For each of 14 crystals of four elements, the workflow calculated the maximum zone-centre phonon frequency without LO shift, minimum optical phonon frequency and volume per atom with PET-MAD-S 1.6+D3(BJ), using UPET 0.3.1. The results are collected in the following table.

| crystal | max. phonon at Γ, no LO shift (cm⁻¹) | min. optical phonon at Γ (cm⁻¹) | volume per atom (Å³) |
|---|---|---|---|
| AlGaIn2Sb4 (Cm) | 313 | 36.57 | 31.4 |
| BiSb3Te4Se2 (Cm) | 179 | 40.98 | 31.4 |
| ZnCdAsI (R3m) | 268 | 42.61 | 30.1 |
| InSbTeSe2 (R3m) | 198 | 44.04 | 27.6 |
| Cd3Hg2SeS4 (I-4m2) | 286 | 14.60 | 26.0 |
| AlInAsP (R3m) | 377 | 71.50 | 23.9 |
| Na2TaNbS6 (Fm-3m) | 494 | -108.89 | 22.2 |
| MgZn4Se2S3 (R3m) | 378 | 38.20 | 21.1 |
| AlGaAg2S4 (I-4) | 430 | 39.21 | 21.0 |
| Li2Mo6P3Cl3 (Pm) | 404 | 64.12 | 18.9 |
| Ba2TaBiO6 (Fm-3m) | 792 | -143.32 | 15.7 |
| ZrTiPt2Si2 (Pmn2_1) | 418 | 75.72 | 15.4 |
| Na2MoSnO6 (R-3) | 894 | 65.98 | 11.5 |
| ZnAlGaO4 (R3m) | 759 | 109.16 | 10.2 |

In general, a larger volume per atom goes along with a lower maximum zone-centre phonon frequency without LO shift in these crystals, with some exceptions. One exception is Na2TaNbS6 compared with Li2Mo6P3Cl3. Although the volume per atom of Na2TaNbS6 is larger, at 22.2 Å³ against 18.9 Å³, its maximum zone-centre phonon frequency without LO shift of 494 cm⁻¹ is higher than the 404 cm⁻¹ of Li2Mo6P3Cl3. If the crystals that contain oxygen are taken separately, their 3 values of volume per atom average 12.5 Å³, whereas the others average 24.5 Å³. The phonon frequencies are tabulated with imaginary values shown as negative, and a structure with any such value is not stable in the form that was calculated. Whether every crystal listed here can actually be made is not something these calculations reveal, and some are known only as hypothetical structures.